Calculated minimum direct gap and electron affinity across films that contain nitrogen

Covered here: 20 films that contain nitrogen, each with its minimum direct gap and electron affinity as calculated by SCAN in VASP 6.6.1. Before the calculations, each structure was relaxed with PBE.

```
crystal            crystal structure                    film  minimum direct gap (eV)  electron affinity (eV)
In2PN(11-20)                    P3m1                   9.7 Å                     0.49                     4.8
ZnCdBrN(11-20)                   R3m                   3.5 Å                     0.52                     4.1
YSc3Ga2In3N9(010)                  –  7 Å, Ga at the surface                     0.71                     4.2
InN(11-20)                         –  7 Å, In at the surface                     0.79                     4.9
Ge3N4(0001)                   P6_3/m                   7.8 Å                     0.91                     5.3
GaInN2(11-20)                      –  7 Å, Ga at the surface                     1.02                     4.9
Sc3InN4(010)                  P2_1/m                   6.5 Å                     1.11                     3.2
MgAl2N2(11-20)                  R-3m                   9.1 Å                     1.21                     3.1
YSc3Al2In3N9(010)                  –  7 Å, Al at the surface                     1.24                     3.8
Si3N4(0001)                   P6_3/m                   4.4 Å                     1.55                     4.6
GaN(10-10)                  wurtzite                  11.2 Å                     1.73                     4.2
AlB2N3(100)                    I-4m2                   8.2 Å                     1.87                     3.8
Sc3AlN4(11-20)                  R-3m                   6.3 Å                     1.87                     2.3
AlGa2AsPN(010)                     –  7 Å, As at the surface                     2.06                     3.6
ScGaN2(11-20)                   P3m1                   8.5 Å                     2.07                     2.5
AlGa2P2N(010)                      –   7 Å, P at the surface                     2.12                     3.8
AlN(11-20)                  wurtzite                   4.7 Å                     2.44                     3.1
Al2PN(11-20)                    P3m1                   3.5 Å                     3.06                     3.0
Cs2TeC2SN2(100)                    –  8 Å, Te at the surface                     4.09                     1.3
BN(11-20)                   wurtzite                   5.1 Å                     4.49                     2.4
```

Across the table, electron affinity mostly falls as minimum direct gap increases, so a larger minimum direct gap tends to mean a smaller electron affinity. For AlB2N3(100) (minimum direct gap 1.87 eV, electron affinity 3.8 eV) and MgAl2N2(11-20) (minimum direct gap 1.21 eV, electron affinity 3.1 eV), the tendency fails: the larger minimum direct gap belongs to AlB2N3(100), yet its electron affinity is larger. Splitting the table, the 6 crystals that contain indium average 0.89 eV in minimum direct gap, while the others average 2.14 eV. At 4.49 eV, the minimum direct gap of BN(11-20) is the largest listed. In2PN(11-20) sits at the other end with 0.49 eV.